PBE+U calculations with VASP were performed for 10 crystals of space group Pnma, and the resulting net spin moment per atom, formation energy and volume per atom are given in the table.

```
crystal	net moment per atom (μB)	formation energy (eV/atom)	volume per atom (Å³)
LiGdO2	0.00	-3.209	13.25
Mn2AlO3F	0.00	-2.517	13.22
RbCoSiO4	0.00	-2.318	16.49
CaNiSnO4	0.29	-2.197	13.48
GaCo2O3F	0.86	-1.768	11.87
CoBiO3	0.00	-1.422	12.07
GdNiGe	2.39	-0.733	18.35
GdCoGe	2.35	-0.593	17.98
BaGdZn	2.64	-0.019	33.43
Eu2YCo	3.65	0.084	30.66
```

When the crystals are divided according to whether they contain oxygen, mean net spin moments per atom of 0.19 μB (for the 6 that do) and 2.76 μB (for the others) are obtained. A broad positive correlation between net spin moment per atom and formation energy is observed, with a larger net spin moment per atom mostly going together with a higher formation energy. An exception is provided by CaNiSnO4 and CoBiO3: CaNiSnO4 has the larger net spin moment per atom (0.29 μB against 0.00 μB), yet its formation energy is lower (-2.197 eV/atom against -1.422 eV/atom).